### Computed maximum gap near the Fermi level and defect formation energy of point defects in crystals that contain selenium

This table collects calculated maximum gap near the Fermi level and defect formation energy for 19 point defects in crystals that contain selenium. The method throughout is r2SCAN+D3(BJ), and the program is GPAW 26.7.0.

```
crystal      crystal structure                                              defect  max. gap near the Fermi level (eV)  defect formation energy (eV)
Sb6Te8Se                    Cm   Se-on-Sb antisite (site 2 of 4), cell of 30 atoms                                0.25                           1.0
Mo4Se5S3                    Cm           S vacancy (site 3 of 3), cell of 23 atoms                                0.29                           3.5
WMo3Se2S6                 Pmm2  S vacancy (next to 1 Mo and 2 W), cell of 23 atoms                                0.32                           3.7
Mo2Se3S                   P3m1  Se-on-Mo antisite (next to 6 Se), cell of 24 atoms                                0.33                           5.7
Mo2TeSe3                  P3m1                        Te vacancy, cell of 23 atoms                                0.34                           2.3
ZrTiSeS3                  P3m1                        Zr vacancy, cell of 23 atoms                                0.46                           7.4
SbSeI                     Pnma                    I interstitial, cell of 25 atoms                                0.52                           2.3
ZrSnSe4                  P-3m1                   Li interstitial, cell of 25 atoms                                0.60                          -1.8
Ga7InTe3Se5               P3m1          Te vacancy (site 3 of 3), cell of 47 atoms                                0.64                           0.7
As2Se3                    C2/m          Se vacancy (site 2 of 3), cell of 29 atoms                                0.66                           0.9
In2TeSe                 Pmn2_1   Se-on-Te antisite (site 1 of 2), cell of 32 atoms                                0.68                          -0.4
BiSbTe2Se                 P2/m                        Sb vacancy, cell of 29 atoms                                0.68                           2.3
BiSbTeSe2                  R3m                 Te-on-Bi antisite, cell of 35 atoms                                0.68                           1.8
SnSe2                CdI2 type                    H interstitial, cell of 28 atoms                                0.83                           0.8
HfPtSe2S2                   Pm                  S-on-Pt antisite, cell of 24 atoms                                0.85                           2.2
HfSeS                       Cm          Se vacancy (site 3 of 3), cell of 26 atoms                                1.34                           4.0
Ga4Se3S                   P3m1          Ga vacancy (site 1 of 8), cell of 47 atoms                                1.42                           2.7
Ga8Se5S3                  P3m1    Se-on-S antisite (site 1 of 3), cell of 48 atoms                                1.56                           0.2
Bi2SeO5                   Aem2                   Xe interstitial, cell of 33 atoms                                3.06                           3.7
```

No clear connection between the defect formation energy and the maximum gap near the Fermi level can be seen in these data. Among these crystals the defect formation energy is highest for the Zr vacancy in ZrTiSeS3 and lowest for the Li interstitial in ZrSnSe4, with values of 7.4 eV and -1.8 eV. For the 8 crystals that contain sulfur, the mean defect formation energy comes to 3.7 eV. The remaining crystals give a mean of 1.2 eV.